## Crystals of space group R-3m and their calculated mean nearest-neighbour distance, degree of spin polarisation near the Fermi level and maximum atomic spin moment

The table below lists the mean nearest-neighbour distance, degree of spin polarisation near the Fermi level and maximum atomic spin moment of 9 crystals of space group R-3m, as calculated with PBE in VASP.

```
crystal     mean nearest-neighbour distance (Å)  degree of spin polarisation (%)  max. spin moment of an atom (μB)
FeNi3                                     2.502                               71                               2.6
Ni4PdPt                                   2.389                               34                               0.5
Mn2CdFe4Ge                                2.461                                7                               2.0
Mn2GaAg4Sn                                2.764                               19                               3.9
MgCuO2                                    2.121                              100                               0.6
Fe4Pd3                                    2.532                               69                               2.8
LuMnIn2Ni4                                2.606                               22                               3.6
Ni3Pd2                                    2.561                               77                               0.8
CrCo3                                     2.485                               28                               1.6
```

The mean nearest-neighbour distance ranges from 2.121 Å for MgCuO2 to 2.764 Å for Mn2GaAg4Sn. A general tendency may be observed here: the larger the mean nearest-neighbour distance, the larger, as a rule, the maximum atomic spin moment. One exception is Ni3Pd2. Its mean nearest-neighbour distance of 2.561 Å exceeds the 2.502 Å of FeNi3, while its maximum atomic spin moment, at 0.8 μB, is smaller than that of FeNi3, at 2.6 μB. Whether each of these crystals can be made is not settled by calculations of this kind. Some of them exist only on paper.